A table of maximum gap near the Fermi level and maximum atomic spin moment for point defects in crystals that contain scandium

This table summarizes maximum gap near the Fermi level and maximum atomic spin moment of 15 point defects in crystals that contain scandium, as computed at the r2SCAN level with VASP. Before the present calculations, each structure was relaxed with PBEsol.

```
crystal    crystal structure                                                                                            defect  max. gap near the Fermi level (eV)  max. spin moment of an atom (μB)
Sc2Si2O7                C2/m                                                                                            25% Mg                               4.918                              0.19
YScTa2O8                  P2                                                  Y-on-Ta antisite (site 2 of 2), cell of 24 atoms                               4.236                              0.42
Sc2AlInO6                 R3                                                                        Ce-doped, cell of 40 atoms                               3.857                              0.91
MgSc2O4               spinel                                                                      Sc vacancy, cell of 27 atoms                               3.749                              0.44
LaScO3                  Pnma                                                                                            25% Ti                               3.371                              0.75
ScAlO3                   R32                                                                        Ti-doped, cell of 40 atoms                               3.352                              0.76
Sc3GaN4                P-43m                                                                  F interstitial, cell of 33 atoms                               2.960                              0.13
LuScTa2O8                 P2                                                                        Ir-doped, cell of 24 atoms                               2.070                              1.15
ScAlIn2N4               C2/m                                                                      Sc vacancy, cell of 31 atoms                               1.885                              0.23
Sc2ZnSnO6                 R3                                                                                           8.33% N                               1.824                              0.55
ScAlIn2O6                 R3                                                                        Pb-doped, cell of 40 atoms                               1.612                              0.24
Sc2SnPbO6                 R3                                                                        Mn-doped, cell of 30 atoms                               1.523                              3.73
Sc2GaN3                 P3m1                                                        Sc vacancy (site 2 of 4), cell of 35 atoms                               1.520                              0.48
ScAl2GaN4                 Pm  N vacancy (next to 1 Al, 1 Ga and 2 Sc), +3% biaxial strain in the (010) plane, cell of 31 atoms                               1.279                              0.15
Y3Sc2InN6               P2/m                                                         Y vacancy (site 1 of 2), cell of 23 atoms                               0.773                              0.37
```

The largest maximum gap near the Fermi level in the table belongs to Sc2Si2O7 with 25% Mg (4.918 eV), the smallest to the Y vacancy in Y3Sc2InN6 (0.773 eV). No clear relation between maximum atomic spin moment and maximum gap near the Fermi level is apparent in this table. The 10 crystals that contain oxygen have a mean maximum gap near the Fermi level of 3.051 eV, the others 1.683 eV.